## Hydrogen interstitials: calculated maximum atomic spin moment and maximum gap near the Fermi level

The maximum atomic spin moment and maximum gap near the Fermi level of 7 hydrogen interstitials have been calculated with LAK, using VASP. The results are collected in the following table. Before the values were calculated, the structures were relaxed with PBEsol.

```
crystal   crystal structure                                                                       defect  max. spin moment of an atom (μB)  max. gap near the Fermi level (eV)
NiO                    R-3m                                             H interstitial, cell of 29 atoms                             1.585                                 2.0
ZnCdW2O8                 P2                                             H interstitial, cell of 25 atoms                             0.786                                 2.6
Zr3TiO8               I-42m                                             H interstitial, cell of 25 atoms                             0.639                                 3.7
WO3               ReO3 type                                             H interstitial, cell of 33 atoms                             0.386                                 0.8
BN                   Cmc2_1  H interstitial, +1.6% biaxial strain in the (11-20) plane, cell of 33 atoms                             0.369                                 2.9
ZnS                P4_2/mnm                                             H interstitial, cell of 33 atoms                             0.262                                 1.4
Y2TeO6                  R-3                                             H interstitial, cell of 37 atoms                             0.234                                 2.1
```

The values show no evident connection between the maximum atomic spin moment and the maximum gap near the Fermi level. The largest maximum gap near the Fermi level in the table is found for the H interstitial in Zr3TiO8 (3.7 eV), the smallest for the H interstitial in WO3 (0.8 eV).